**Data set of crystals of the Cu3Au type with elastic constant C44 and Young's modulus**

Each row holds one of 18 crystals of the Cu3Au type, together with its elastic constant C44 and Young's modulus. The values come from LDA calculations run in VASP.

```
crystal  C44 (GPa)  Young's modulus (GPa)
YPb3          25.0                  39.35
Al3Cu         30.1                 106.47
YIn3          34.3                  84.73
YSn3          34.4                  61.83
LaSn3         44.3                  89.12
InAg3         49.9                  82.30
Ag3Au         57.8                 107.04
YAl3          69.6                 160.82
Ti3Hg         71.3                 147.62
Pd3Pb         72.8                 155.26
HfZn3         86.5                 140.95
InPt3        101.0                 214.57
GaPt3        116.6                 262.13
NiPt3        125.4                 271.35
Fe3Au        132.1                 216.43
Ni3Pd        136.7                 263.55
Ni3Si        153.4                 318.73
HfIr3        235.7                 446.47
```

- At the top end of the elastic constant C44 range stands HfIr3 with 235.7 GPa. The bottom end is YPb3 with 25.0 GPa.
- A higher Young's modulus usually goes with a higher elastic constant C44 in this table, with some exceptions.
- Not every pair follows this. Al3Cu has a higher Young's modulus than InAg3, 106.47 GPa against 82.30 GPa, yet its elastic constant C44 is lower: 30.1 GPa against 49.9 GPa.
- Averaged over the 3 crystals that contain nickel, the elastic constant C44 is 138.5 GPa, against 77.4 GPa for the rest.